Listed below are 8 crystals that contain germanium together with their elastic constant C11 and band gap, as calculated with r2SCAN in VASP.

```
crystal         structure  C11 (GPa)  band gap (eV)
GeSiO3   cubic perovskite        356           2.83
CsGeCl3  cubic perovskite         64           0.99
Si7Ge               P-4m2        194           0.73
RuGe2              I4/mcm        292           0.00
GeC             rock salt        308           0.00
LaGe3          Cu3Au type        117           0.00
Ge2TeS             P4/mmm        115           0.00
GeSnPb2             P-4m2         64           0.00
```

No clear connection between the band gap and the elastic constant C11 emerges from these data.